Computed values: change in volume per atom and distance to the site's neighbours of point defects in crystals that contain gallium

Below are 12 point defects in crystals that contain gallium. For each, the change in volume per atom and distance to the site's neighbours were calculated. The calculations used PBE in VASP.

| crystal | crystal structure | defect | change in volume (%) | mean distance to neighbours (Å) |
|---|---|---|---|---|
| MgAlGaO4 | R3m | Hf-doped, cell of 28 atoms | 11.89 | 2.1356 |
| AlGa2PN2 | Cm | Sn-doped, cell of 36 atoms | 9.58 | 2.5716 |
| GaIn4Te5 | R-3m | 20% Br | 4.24 | 3.2765 |
| GaAs | wurtzite | Pb-doped, cell of 36 atoms | 2.98 | 2.7473 |
| GaInSb2 | P3m1 | Sn-doped, cell of 36 atoms | 0.63 | 2.8798 |
| GaSb | zinc blende | 12.5% Se | −0.26 | 2.6676 |
| GaBP2 | R3m | S-doped, +1.6% biaxial strain in the (0001) plane, cell of 28 atoms | −0.29 | 2.4379 |
| GaNi | CsCl type | Si-doped, cell of 32 atoms | −0.55 | 2.4237 |
| GaInN2 | P3m1 | Sc-doped, cell of 36 atoms | −0.58 | 2.0835 |
| La3GaBr3 | Pm-3m | Cl-doped, cell of 28 atoms | −0.65 | 3.0045 |
| Hf5Ga3 | P6_3/mcm | 10% Nb | −1.47 | 3.2208 |
| Ga3Sb2As | P3m1 | N-doped, cell of 24 atoms | −4.52 | 2.1346 |

For Hf-doped MgAlGaO4, the change in volume per atom is 11.89 %. No other crystal here reaches that. At the other end stands N-doped Ga3Sb2As, with −4.52 %. Knowing the change in volume per atom of a crystal in this table says little about its distance to the site's neighbours. Split the table in two. The 3 crystals that contain antimony average −1.38 % in change in volume per atom. The others average 2.79 %.